The values below were calculated, not measured. They cover band gap and lattice parameter a for 7 crystals of space group Fm-3m that contain cadmium and were obtained with PBE in Quantum ESPRESSO.

| crystal | band gap (eV) | a (Å) |
|---|---|---|
| K6CdCl8 | 4.07 | 12.588 |
| CsRbCd2F6 | 3.16 | 9.062 |
| Na6CdCl8 | 4.09 | 11.407 |
| Ca3Cd | 0.00 | 8.105 |
| RbKCd2F6 | 3.06 | 8.966 |
| Li6CdCl8 | 4.16 | 10.467 |
| Cs2CdHgF6 | 1.68 | 9.229 |

On the whole, a larger band gap went with a larger lattice parameter a in this table. Against this tendency, Li6CdCl8 had a larger band gap than K6CdCl8 (4.16 eV and 4.07 eV) but a smaller lattice parameter a (10.467 Å and 12.588 Å).

These results say nothing about whether each crystal can be made. Some of them exist only on paper.